**Computed entropy at 298 K, bulk modulus and maximum zone-centre phonon frequency without LO shift for a set of crystals that contain sodium**

This table contains 7 crystals that contain sodium. For each, the entropy at 298 K, bulk modulus and maximum zone-centre phonon frequency without LO shift were calculated with LDA in VASP.

| crystal | entropy at 298 K (J/(K·mol of atoms)) | bulk modulus (GPa) | max. phonon at Γ, no LO shift (cm⁻¹) |
|---|---|---|---|
| NaCoO2 (R-3m) | 14 | 170 | 596.79 |
| NaRhO2 (R-3m) | 17 | 143 | 543.59 |
| NaInO2 (R-3m) | 21 | 110 | 488.27 |
| NaYS2 (R-3m) | 30 | 53 | 277.83 |
| NaYSe2 (R-3m) | 36 | 46 | 221.48 |
| Na2S (antifluorite) | 31 | 34 | 220.69 |
| Na3Sb (Fm-3m) | 42 | 26 | 174.47 |

NaCoO2 shows the highest bulk modulus in the table, 170 GPa. The lowest bulk modulus, 26 GPa, belongs to Na3Sb. The sequence of crystals by bulk modulus matches their sequence by maximum zone-centre phonon frequency without LO shift entry for entry. A mean bulk modulus of 141 GPa is found for the 3 crystals that contain oxygen, compared with 40 GPa for the rest.